### Table of Poisson's ratio and band gap for crystals that contain yttrium

Poisson's ratio and band gap were calculated for 6 crystals that contain yttrium with r2SCAN in VASP 6.6.1 and are collected below.

```
crystal,structure,Poisson's ratio,band gap (eV)
Y2Si2O7,C2/m,0.316,5.443
YNi2,cubic Laves,0.329,0.000
YAg,CsCl type,0.326,0.000
YB2,P6/mmm,0.142,0.000
CsKY2Cd2N4,I-42m,0.328,0.465
YSc2GaN4,R-3m,0.278,0.871
```

The table gives no clear link between band gap and Poisson's ratio.